Maximum gap near the Fermi level, outward shift of the neighbours and maximum atomic spin moment across scandium vacancies

This table holds maximum gap near the Fermi level, outward shift of the neighbours and maximum atomic spin moment for 11 scandium vacancies. The values come from PBE calculations in the unnamed plane-wave code.

| crystal | crystal structure | defect | max. gap near the Fermi level (eV) | mean outward shift of neighbours (Å) | max. spin moment of an atom (μB) |
|---|---|---|---|---|---|
| Sc2P3H3O9 | P6_3/m | Sc vacancy, cell of 33 atoms | 4.2 | 0.42 | 0.4 |
| Sc3GaO6 | R-3 | Sc vacancy (site 1 of 2), cell of 39 atoms | 4.0 | 0.13 | 0.3 |
| Sc2TaNbO8 | P2 | Sc vacancy (site 2 of 2), cell of 23 atoms | 3.4 | 0.15 | 0.8 |
| Sc2O3 | C2/m | Sc vacancy (site 1 of 3), cell of 29 atoms | 3.1 | 0.16 | 0.6 |
| ScN | rock salt | Sc vacancy, cell of 31 atoms | 0.4 | 0.13 | 0.1 |
| ScAgO2 | P6_3/mmc | Sc vacancy, cell of 31 atoms | 2.0 | 0.20 | 0.3 |
| YSc2Al2InN6 | P1 | Sc vacancy (site 2 of 2), cell of 35 atoms | 1.9 | 0.33 | 0.5 |
| YSc4N5 | C2/m | Sc vacancy (site 2 of 2), cell of 49 atoms | 0.4 | 0.18 | 0.2 |
| Sc3Al2GaN6 | R3 | Sc vacancy, cell of 23 atoms | 1.6 | 0.06 | 0.5 |
| Sc2ZnGeO6 | R3 | Sc vacancy (site 2 of 2), cell of 39 atoms | 2.5 | 0.13 | 0.5 |
| ScAlN2 | Pmn2_1 | Sc vacancy, cell of 31 atoms | 2.0 | 0.17 | 0.5 |

Knowing the maximum gap near the Fermi level of a crystal in this table says little about its outward shift of the neighbours. The outward shift of the neighbours is largest for the Sc vacancy in Sc2P3H3O9 (0.42 Å) and smallest for the Sc vacancy in Sc3Al2GaN6 (0.06 Å).